Listed: 15 films that contain cobalt, with their work function and density of states near the Fermi level from WC calculations in SIESTA 5.4.2. The geometries used here come from a relaxation with PBE.

```
crystal           crystal structure    film  work function (eV)  DOS within 0.2 eV of the Fermi level (states/eV per atom)
ScTaCo2(110)                 P4/mmm  13.1 Å               3.451                                                      0.878
Ti3CoPd2Ge3(010)               Amm2  22.9 Å               3.713                                                      0.762
CoAg(11-20)                    R-3m   8.1 Å               3.952                                                      1.184
CoSn(10-10)                  P6/mmm   6.1 Å               4.136                                                      1.216
MnCoP(010)                     Pnma   6.9 Å               4.305                                                      0.672
TiVCo2Si2(010)               P2_1/m   7.3 Å               4.359                                                      1.179
CoAgSn2(010)                 Pmn2_1  20.7 Å               4.391                                                      0.607
AlCo(001)                     P2_13  11.5 Å               4.393                                                      1.156
ZnCo3Si5(11-20)                P3m1   7.6 Å               4.457                                                      0.547
CoNiSiGe(100)                  P2_1  13.7 Å               4.518                                                      0.550
HfCo2Si2(100)                I4/mmm   3.7 Å               4.540                                                      0.873
Al2CoCuRu2(100)                Cmmm   6.2 Å               4.631                                                      1.188
CoNi2Si6(11-20)               P-3m1   7.6 Å               4.804                                                      0.288
FeCoB2(100)                  Pmn2_1   4.5 Å               5.008                                                      0.652
Co2PdPt(110)                   Pmmm   8.7 Å               5.131                                                      1.283
```

Work function and density of states near the Fermi level appear unrelated in these data.